### Computed values of maximum atomic spin moment and gap between filled and empty levels for point defects in crystals that contain sulfur

For 12 point defects in crystals that contain sulfur, the maximum atomic spin moment and gap between filled and empty levels were calculated with HISS, using the unnamed code, and the results are collected in the following table. Before the values were computed, the structures were relaxed with r2SCAN.

| crystal | crystal structure | defect | max. spin moment of an atom (μB) | gap between filled and empty levels (eV) |
|---|---|---|---|---|
| CuSbS2 | Pnma | Mn-doped, cell of 32 atoms | 4.4 | 0.00 |
| Zn2Cd2SeS3 | R3m | Cd vacancy (site 1 of 2), cell of 31 atoms | 0.4 | 0.00 |
| Mg2InCuS4 | I-42m | Bi-doped, cell of 32 atoms | 0.3 | 0.00 |
| Mg3Cd3Te2S4 | Pm | Mg vacancy (site 1 of 3), cell of 23 atoms | 0.5 | 0.00 |
| Cu2AgAsS4 | I-42m | S-on-As antisite, cell of 40 atoms | 0.2 | 0.89 |
| In5AgSe4S4 | P-42m | N-doped, cell of 28 atoms | 0.8 | 1.42 |
| Mg2InAgS4 | I-42m | 5% Bi | 0.3 | 1.44 |
| Cu2ZnSnS4 | I-4 | W-doped, cell of 32 atoms | 1.3 | 1.56 |
| BeS | zinc blende | Bi-doped, cell of 54 atoms | 0.2 | 0.00 |
| Ga2Ag2Te3S | C2 | As-doped, cell of 32 atoms | 0.3 | 0.72 |
| Ga2SeS2 | I4_1md | Hg-doped, cell of 30 atoms | 0.5 | 0.50 |
| Ga2S3 | Cc | Hg-doped, cell of 40 atoms | 0.5 | 1.08 |

No clear relation between the maximum atomic spin moment and the gap between filled and empty levels can be seen in this table. The 4 crystals that contain silver have a mean gap between filled and empty levels of 1.12 eV, whereas the mean for the others is 0.39 eV.